**Computed mean nearest-neighbour distance and density for crystals of space group P-3m1**

The table below collects the mean nearest-neighbour distance and density for 14 crystals of space group P-3m1, computed with PBEsol in VASP. Unlike the other columns, the mean atomic mass follows from the formula alone.

```json
[
  {"crystal": "Ti2CN4", "mean nearest-neighbour distance (Å)": 1.64, "density (g/cm³)": 3.8, "mean atomic mass (u)": 23},
  {"crystal": "Mg2CuO3", "mean nearest-neighbour distance (Å)": 2.10, "density (g/cm³)": 4.7, "mean atomic mass (u)": 27},
  {"crystal": "CoNi5O6", "mean nearest-neighbour distance (Å)": 2.06, "density (g/cm³)": 7.1, "mean atomic mass (u)": 37},
  {"crystal": "NbGaC2", "mean nearest-neighbour distance (Å)": 2.04, "density (g/cm³)": 6.1, "mean atomic mass (u)": 47},
  {"crystal": "Nb7CrN8", "mean nearest-neighbour distance (Å)": 2.17, "density (g/cm³)": 8.2, "mean atomic mass (u)": 51},
  {"crystal": "Zr2PC", "mean nearest-neighbour distance (Å)": 2.42, "density (g/cm³)": 6.1, "mean atomic mass (u)": 56},
  {"crystal": "Sr3Hf2TaO9", "mean nearest-neighbour distance (Å)": 2.19, "density (g/cm³)": 7.8, "mean atomic mass (u)": 63},
  {"crystal": "Hf2Ti2AlN3", "mean nearest-neighbour distance (Å)": 2.24, "density (g/cm³)": 8.8, "mean atomic mass (u)": 65},
  {"crystal": "Sc3RhRu2", "mean nearest-neighbour distance (Å)": 2.74, "density (g/cm³)": 7.6, "mean atomic mass (u)": 73},
  {"crystal": "HfTiTaN3", "mean nearest-neighbour distance (Å)": 2.17, "density (g/cm³)": 12.0, "mean atomic mass (u)": 75},
  {"crystal": "AlGaRh2", "mean nearest-neighbour distance (Å)": 2.57, "density (g/cm³)": 9.5, "mean atomic mass (u)": 76},
  {"crystal": "AlAu2BiO4", "mean nearest-neighbour distance (Å)": 2.05, "density (g/cm³)": 10.5, "mean atomic mass (u)": 87},
  {"crystal": "Al2Pd9Ge", "mean nearest-neighbour distance (Å)": 2.70, "density (g/cm³)": 10.5, "mean atomic mass (u)": 90},
  {"crystal": "Ge2SnTe2Se", "mean nearest-neighbour distance (Å)": 2.91, "density (g/cm³)": 6.4, "mean atomic mass (u)": 100}
]
```

Nothing in the table has a density above that of HfTiTaN3, 12.0 g/cm³, or below that of Ti2CN4, 3.8 g/cm³. As a rough rule in this table, a higher mean atomic mass goes along with a higher density, with some exceptions. Take Ge2SnTe2Se and Hf2Ti2AlN3, though. The mean atomic mass of Ge2SnTe2Se is higher, 100 u to 65 u, but its density, at 6.4 g/cm³, is lower than the 8.8 g/cm³ of Hf2Ti2AlN3. The heavier atoms of Ge2SnTe2Se would push its density up, but they take up more room, 25.88 Å³ per atom against 12.25 Å³ for Hf2Ti2AlN3. Density is mean atomic mass over volume per atom, so Ge2SnTe2Se ends up less dense. Next, Zr2PC and CoNi5O6 give us one more exception. Even though Zr2PC has the higher mean atomic mass (56 u, compared with 37 u for CoNi5O6), the density of Zr2PC is lower, at 6.1 g/cm³ against 7.1 g/cm³. Look at the volumes per atom, 15.30 Å³ for Zr2PC and 8.77 Å³ for CoNi5O6. Density is mean atomic mass over that volume, so the extra room in Zr2PC outweighs its heavier atoms and makes it the less dense crystal. The 3 crystals that contain carbon have a mean density of 5.3 g/cm³, and the rest a mean of 8.5 g/cm³.